The table below lists the gap between filled and empty levels and change in volume per atom of 6 point defects in crystals that contain boron, all calculated with GFN1-xTB in tblite.

| crystal | crystal structure | defect | gap between filled and empty levels (eV) | change in volume (%) |
|---|---|---|---|---|
| B2AsN | P-4m2 | 25% S | 0.00 | -0.267 |
| B2PN | R3m | Ga-doped, cell of 52 atoms | 0.70 | 3.826 |
| BN | zinc blende | In-doped, cell of 54 atoms | 7.98 | 5.452 |
| B3P2N | Cmc2_1 | O-doped, cell of 48 atoms | 0.00 | 1.343 |
| B6AsP5 | Cm | Se-doped, cell of 24 atoms | 0.00 | 2.077 |
| B3PN2 | Cm | Al-doped, cell of 36 atoms | 1.46 | 4.896 |

If we order the crystals by gap between filled and empty levels, the change in volume per atom mostly increases along the list, so a larger gap between filled and empty levels tends to come with a larger change in volume per atom.